### Calculated values of band gap and net spin moment per atom for crystals that contain bromine

The table lists the band gap and net spin moment per atom of 6 crystals that contain bromine, calculated with LDA in CP2K 2026.2. The geometries entering these calculations had been relaxed with r2SCAN.

```
crystal	band gap (eV)	net moment per atom (μB)
MnH4Br2O2 (C2/m)	1.87	0.556
Rb2CuBr2Cl2 (Cmce)	0.35	0.143
Na3CrBr6 (P-31c)	1.47	0.300
Cs2ScCoBr6 (P-3m1)	0.47	0.200
RbVBr3 (P6_3/mmc)	0.24	0.600
MnH4BrClO2 (Cm)	1.92	0.556
```

Values of the band gap lie between 0.24 eV, for RbVBr3, and 1.92 eV, for MnH4BrClO2. The net spin moment per atom and the band gap show no clear relation in this set.